The table holds calculated volume per atom, density and formation energy. It covers 12 crystals of three elements. The method is HSE06, and the program is VASP 6.6.1.

| crystal | volume per atom (Å³) | density (g/cm³) | formation energy (eV/atom) |
|---|---|---|---|
| ScAlO3 (R-3c) | 9.42 | 4.229 | -3.3715 |
| LiTaO3 (R3c) | 10.51 | 7.452 | -2.8328 |
| TaGaO4 (P2/c) | 10.62 | 8.198 | -2.5617 |
| SrGeO3 (cubic perovskite) | 10.99 | 6.296 | -2.3098 |
| ZnBeO2 (I-42d) | 9.04 | 4.888 | -2.1760 |
| MgSnO3 (Cmcm) | 10.78 | 5.882 | -2.0237 |
| Ca3SnO (Pm-3m) | 22.57 | 3.752 | -1.6845 |
| Ca3SiO (Imma) | 20.91 | 2.610 | -1.5148 |
| LiMgSb (half-Heusler) | 21.01 | 4.031 | -0.4428 |
| Ga4SbAs3 (P6_3mc) | 24.28 | 5.346 | -0.3882 |
| TlCuSe2 (I-42d) | 25.77 | 6.860 | -0.3285 |
| Co2RuMo (P4/mmm) | 11.99 | 10.900 | 0.3845 |

The density does not follow the volume per atom in any clear way here. Each density follows from two numbers. These are the mean atomic mass in u and the volume per atom in Å³. The ratio of the two, times 1.6605, is the density in g/cm³.